Using MACE with MACE-MPA-0, we obtained the volume per atom and transverse speed of sound of 11 crystals with the rock-salt structure, listed below.

<table>
<tr><th>crystal</th><th>volume per atom (Å³)</th><th>transverse speed of sound (km/s)</th></tr>
<tr><td>TiO</td><td>9.661</td><td>3.59</td></tr>
<tr><td>ScC</td><td>12.842</td><td>3.73</td></tr>
<tr><td>GeO</td><td>13.697</td><td>2.64</td></tr>
<tr><td>TiP</td><td>14.968</td><td>4.52</td></tr>
<tr><td>AlP</td><td>16.244</td><td>4.16</td></tr>
<tr><td>MnS</td><td>16.750</td><td>2.77</td></tr>
<tr><td>LiBr</td><td>21.108</td><td>2.16</td></tr>
<tr><td>CeS</td><td>23.114</td><td>2.67</td></tr>
<tr><td>LaS</td><td>25.381</td><td>2.65</td></tr>
<tr><td>LiI</td><td>27.698</td><td>1.74</td></tr>
<tr><td>InTe</td><td>31.196</td><td>1.52</td></tr>
</table>

As a general tendency, the transverse speed of sound is lower in crystals whose volume per atom is larger. Compare TiP and TiO: the volume per atom is larger for TiP (14.968 Å³ against 9.661 Å³), while the transverse speed of sound of TiP is higher (4.52 km/s against 3.59 km/s). We see the same departure for MnS compared with GeO. The volume per atom is larger for MnS (16.750 Å³ against 13.697 Å³), yet the transverse speed of sound is higher for MnS (2.77 km/s against 2.64 km/s).